Using MACE-MPA-0 as implemented in MACE 0.3.16, the maximum shift of a host atom, outward shift of the neighbours and defect formation energy of 20 point defects in crystals that contain barium were calculated. The results are shown below.

| crystal | crystal structure | defect | max. shift of a host atom (Å) | mean outward shift of neighbours (Å) | defect formation energy (eV) |
|---|---|---|---|---|---|
| BaNb2PbO6 | P4/mmm | O vacancy (site 2 of 2), cell of 29 atoms | 0.46 | -0.02 | 4.54 |
| Ba2LaNbO6 | C2/m | Nb-on-La antisite, cell of 40 atoms | 0.46 | -0.29 | 2.55 |
| Ba3AlAs3 | Cmce | As vacancy (next to 2 Al), cell of 27 atoms | 0.38 | -0.35 | 2.85 |
| Ba2TaBiO6 | R-3 | Bi vacancy, cell of 39 atoms | 0.38 | 0.08 | 3.80 |
| BaAl2B2O7 | R32 | O vacancy (2-fold site), cell of 47 atoms | 0.34 | -0.34 | 5.81 |
| BaPdF4 | I4/mcm | Ba vacancy, cell of 23 atoms | 0.33 | 0.22 | 9.55 |
| BaCd2SeC | P3m1 | Cd vacancy (3-fold site), −1% biaxial strain in the (0001) plane, cell of 29 atoms | 0.32 | 0.32 | 0.35 |
| BaZr2PbO6 | Amm2 | O vacancy (3-fold site), cell of 29 atoms | 0.30 | 0.05 | 5.11 |
| Ba2Cu3O5 | Cmmm | O vacancy (site 3 of 3), cell of 49 atoms | 0.21 | 0.10 | 2.48 |
| Ba2Sr7 | P-3m1 | Ba vacancy, cell of 35 atoms | 0.20 | -0.17 | 0.78 |
| Ba2HfO4 | I4/mmm | O vacancy (next to 1 Hf), cell of 34 atoms | 0.19 | 0.19 | 5.50 |
| Ba2LaTlCu2O7 | Pmm2 | Cu vacancy, cell of 25 atoms | 0.18 | 0.14 | 1.01 |
| Ba2Ca2Cu3HgO8 | P4/mmm | Cu-on-Ca antisite, cell of 32 atoms | 0.18 | 0.03 | 6.42 |
| BaAl9Fe2 | P6/mmm | Fe vacancy, cell of 23 atoms | 0.14 | 0.00 | 1.62 |
| BaAlAgH6 | F-43m | Ag vacancy, cell of 35 atoms | 0.13 | 0.10 | -0.89 |
| Ba2ZrTaO6 | P4/mmm | O vacancy (next to 2 Zr), cell of 29 atoms | 0.12 | -0.07 | 6.56 |
| BaS | rock salt | S vacancy, cell of 31 atoms | 0.12 | 0.12 | 4.18 |
| Ba2HfTiO6 | Amm2 | O vacancy (next to 1 Hf and 1 Ti), cell of 29 atoms | 0.12 | 0.05 | 5.82 |
| BaSrTiO4 | I4mm | Ba-on-Sr antisite, cell of 35 atoms | 0.08 | 0.05 | 0.29 |
| BaSrPt2As2 | P-3m1 | Pt vacancy, cell of 23 atoms | 0.05 | 0.04 | 1.11 |

Among these crystals, the Cd vacancy in BaCd2SeC has the largest outward shift of the neighbours, at 0.32 Å, and the As vacancy in Ba3AlAs3 the smallest, at -0.35 Å. No clear connection between the outward shift of the neighbours and the maximum shift of a host atom can be seen among these crystals. Averaged over the 4 crystals that contain aluminium, the outward shift of the neighbours is -0.15 Å, compared with 0.05 Å for the rest.